Table of computed formation energy, elastic constant C11, mean nearest-neighbour distance and elastic constant C44 for crystals that contain nitrogen

The table lists the formation energy, elastic constant C11, mean nearest-neighbour distance and elastic constant C44 of 11 crystals that contain nitrogen. We calculate all values with PET-OMAD-S in UPET 0.3.1. These results say nothing about whether all the crystals can be made, and several of them are so far only hypothetical.

```
crystal    structure  formation energy (eV/atom)  C11 (GPa)  mean nearest-neighbour distance (Å)  C44 (GPa)
Zr3WN4         P-6m2                      -1.498      452.9                               2.2011        138
Ti2N            R-3m                      -1.457      310.3                               2.0580          4
In3SbPN         P3m1                       0.140       85.4                               2.3968         19
HfTi2N3        P-3m1                      -1.934      439.8                               2.1416        193
Ta3VN4         P-6m2                      -1.335      577.0                               2.1663        188
YGaBiN3         P3m1                      -0.368      168.4                               2.2989         39
Pt2BrN         P-4m2                       0.439      167.8                               2.1609         17
Hf2SN2      P6_3/mmc                      -1.903      295.1                               2.2345         77
AlGa2N3         P3m1                      -0.902      354.2                               1.9185         90
Ti4ZnSnN2      P-6m2                      -1.209      247.9                               2.2653         82
Ti2NCl         P-6m2                      -1.281      285.2                               2.2346        118
```

The elastic constant C11 and the elastic constant C44 follow a common trend: where the elastic constant C11 is higher, the elastic constant C44 is usually higher too. One exception is Ti2N: its elastic constant C11 is higher than that of YGaBiN3 (310.3 GPa against 168.4 GPa), yet its elastic constant C44 is lower (4 GPa against 39 GPa).